Calculations with PBE in SIESTA provide the band gap, ionisation energy and electron affinity of the 18 films that contain aluminium shown in the table below. Prior to these calculations, all structures were relaxed with PBEsol.

| crystal | crystal structure | film | band gap (eV) | ionisation energy (eV) | electron affinity (eV) |
|---|---|---|---|---|---|
| AlHO2(001) | Pa-3 | 4.8 Å | 4.44 | 6.838 | 2.4 |
| Al3In2P5(100) | Imm2 | 4.0 Å | 2.08 | 5.714 | 3.6 |
| Al2Ga3AsP4(010) | Cm | 3.9 Å | 1.95 | 5.558 | 3.6 |
| AlGa3AsP3(11-20) | R3m | 3.9 Å | 1.89 | 5.495 | 3.6 |
| GaAlAs2(11-20) | R3m | 4.0 Å | 1.78 | 5.328 | 3.5 |
| ScAlN2(10-10) | R-3m | 3.5 Å | 1.77 | 4.188 | 2.4 |
| AlIn4Sb2P3(010) | R3m | 4.3 Å | 1.69 | 5.110 | 3.4 |
| AlAs(10-10) | wurtzite | 17.4 Å | 1.60 | 5.198 | 3.6 |
| Al2GaP2N(11-20) | P3m1 | 7.3 Å | 1.46 | 5.490 | 4.0 |
| Al2Ga2InSb5(11-20) | R3m | 4.4 Å | 1.29 | 4.773 | 3.5 |
| AlGaIn3As5(11-20) | R3m | 8.4 Å | 1.19 | 4.931 | 3.7 |
| AlIn4As3P2(100) | C2 | 14.0 Å | 0.96 | 4.268 | 3.3 |
| Al4C3(11-20) | R-3m | 8.3 Å | 0.95 | 4.647 | 3.7 |
| Sc3Al2N5(100) | C2/m | 13.2 Å | 0.92 | 3.733 | 2.8 |
| Al6SbAs5(10-10) | P31m | 6.1 Å | 0.77 | 5.107 | 4.3 |
| AlGa4Sb5(11-20) | R3m | 8.7 Å | 0.68 | 4.455 | 3.8 |
| Al5P3N2(110) | – | 10 Å, N at the surface | 0.26 | 4.706 | 4.4 |
| AlGaSbP(11-20) | R3m | 6.1 Å | 0.00 | 4.889 | 4.8 |

Crystals with a larger band gap tend, on the whole, to have a higher ionisation energy as well. One departure concerns ScAlN2(10-10) and Al6SbAs5(10-10). With a band gap of 1.77 eV, ScAlN2(10-10) exceeds Al6SbAs5(10-10) (0.77 eV), while its ionisation energy, at 4.188 eV, is lower than that of Al6SbAs5(10-10), at 5.107 eV. The ionisation energy is highest for AlHO2(001), at 6.838 eV, and lowest for Sc3Al2N5(100), at 3.733 eV.